For 12 crystals of space group Cc that contain oxygen, the Young's modulus, bulk modulus and mean nearest-neighbour distance were calculated with MACE-MPA-0 using MACE, and the results are collected in the table below.

```json
[
  {"crystal": "BaGa2O4", "Young's modulus (GPa)": 86, "bulk modulus (GPa)": 71.9, "mean nearest-neighbour distance (Å)": 1.9834},
  {"crystal": "Si2CSO", "Young's modulus (GPa)": 96, "bulk modulus (GPa)": 49.4, "mean nearest-neighbour distance (Å)": 1.7895},
  {"crystal": "AlInO3", "Young's modulus (GPa)": 100, "bulk modulus (GPa)": 82.8, "mean nearest-neighbour distance (Å)": 1.8400},
  {"crystal": "YAlO3", "Young's modulus (GPa)": 102, "bulk modulus (GPa)": 70.3, "mean nearest-neighbour distance (Å)": 1.8391},
  {"crystal": "ReMoO5", "Young's modulus (GPa)": 140, "bulk modulus (GPa)": 120.4, "mean nearest-neighbour distance (Å)": 1.8971},
  {"crystal": "YNbZn2O6", "Young's modulus (GPa)": 77, "bulk modulus (GPa)": 112.4, "mean nearest-neighbour distance (Å)": 1.9817},
  {"crystal": "AsPO5", "Young's modulus (GPa)": 43, "bulk modulus (GPa)": 31.4, "mean nearest-neighbour distance (Å)": 1.5920},
  {"crystal": "TiSiN2O", "Young's modulus (GPa)": 85, "bulk modulus (GPa)": 77.6, "mean nearest-neighbour distance (Å)": 1.7193},
  {"crystal": "HfSiN2O", "Young's modulus (GPa)": 137, "bulk modulus (GPa)": 122.3, "mean nearest-neighbour distance (Å)": 1.7317},
  {"crystal": "ZrSiN2O", "Young's modulus (GPa)": 105, "bulk modulus (GPa)": 121.0, "mean nearest-neighbour distance (Å)": 1.7383},
  {"crystal": "In2PbO4", "Young's modulus (GPa)": 38, "bulk modulus (GPa)": 33.2, "mean nearest-neighbour distance (Å)": 2.1034},
  {"crystal": "Mg2HfSiO6", "Young's modulus (GPa)": 128, "bulk modulus (GPa)": 100.5, "mean nearest-neighbour distance (Å)": 1.8466}
]
```

Of the crystals listed, In2PbO4 has the largest mean nearest-neighbour distance, at 2.1034 Å, and AsPO5 the smallest mean nearest-neighbour distance, at 1.5920 Å. The mean nearest-neighbour distance and the Young's modulus do not appear to be related in any consistent way here. Comparing TiSiN2O with HfSiN2O shows that similar mean nearest-neighbour distances (1.7193 Å, 1.7317 Å) can coexist with quite different Young's moduli (85 GPa, 137 GPa).